Point defects in crystals that contain indium: distance to the site's neighbours and change in volume per atom

Below are 10 point defects in crystals that contain indium. For each one, the table gives distance to the site's neighbours and change in volume per atom. The values come from PBEsol calculations in VASP 6.6.1.

```
crystal     crystal structure                      defect  mean distance to neighbours (Å)  change in volume (%)
Ga2InSb3                 P3m1  Si-doped, cell of 24 atoms                           2.6249                -1.275
CuInS2                  I-42d  Ge-doped, cell of 32 atoms                           2.4414                -0.546
Sc4InN5                  R-3m                      25% Hf                           2.2346                 0.059
AlGaIn2Sb4              P-4m2                      25% Sn                           2.7669                 0.104
GaIn4P5                   R3m                    6.67% Si                           2.4832                 0.232
GaIn2N3                  P3m1  Sn-doped, cell of 24 atoms                           2.0903                 0.616
InCuSe2                 I-42d   Y-doped, cell of 32 atoms                           2.7145                 0.846
In5AsP4                   R3m                     8.33% S                           2.6377                 1.253
GaInS3                    R32                      25% Ge                           2.5293                 1.395
Ga2InCuO4               P-6m2  Hg-doped, cell of 32 atoms                           2.2338                 4.050
```

Hg-doped Ga2InCuO4 has the largest change in volume per atom, at 4.050 %. Si-doped Ga2InSb3 has the smallest, at -1.275 %. Sorting by change in volume per atom gives no clear order in distance to the site's neighbours. The two look unrelated in this set.